For 13 crystals that contain iodine, the volume per atom, density and elastic constant C44 were calculated with MACE-MPA-0 using MACE, and the results are collected in the table below. The mean atomic mass is not a calculated result but follows directly from the chemical formula.

```
crystal       structure  volume per atom (Å³)  density (g/cm³)  C44 (GPa)  mean atomic mass (u)
Li6IClO2         P4/mmm                13.398              2.9         35                  23.6
Ag6IClO2         P4/mmm                19.106              7.3          8                  84.2
Sc2BiIO4         P4/mmm                19.238              5.3         10                  61.2
Na3Ag3I2O2        P-4m2                20.528              5.5         18                  67.8
CuI         zinc blende                28.159              5.6         19                  95.2
Cd2SbI             R-3m                31.216              6.3          3                 118.4
KTlI2            P4/mmm                40.260              5.1          4                 124.3
Tl2ICl           P4/mmm                41.078              5.8          3                 142.8
Cs2LiGaI6        P4/mmm                43.850              4.2          3                 110.4
Cs2LiInI6        P4/mmm                45.678              4.2          3                 114.9
Cs2YAuI6         P4/mmm                47.447              4.6          4                 131.3
Cs2HfI6           Fm-3m                48.285              4.6          5                 134.0
CsKI2             P-3m1                53.050              3.3          6                 106.5
```

Taken as a whole, the table suggests that a lower elastic constant C44 usually accompanies a higher mean atomic mass. Cs2HfI6 and Cs2LiGaI6 illustrate an exception: the mean atomic mass of Cs2HfI6 (134.0 u) is higher than that of Cs2LiGaI6 (110.4 u), but the elastic constant C44 of Cs2HfI6 (5 GPa) is higher than that of Cs2LiGaI6 (3 GPa). Averaged over the 4 crystals that contain oxygen, the elastic constant C44 is 18 GPa. For the remaining crystals the average is 6 GPa.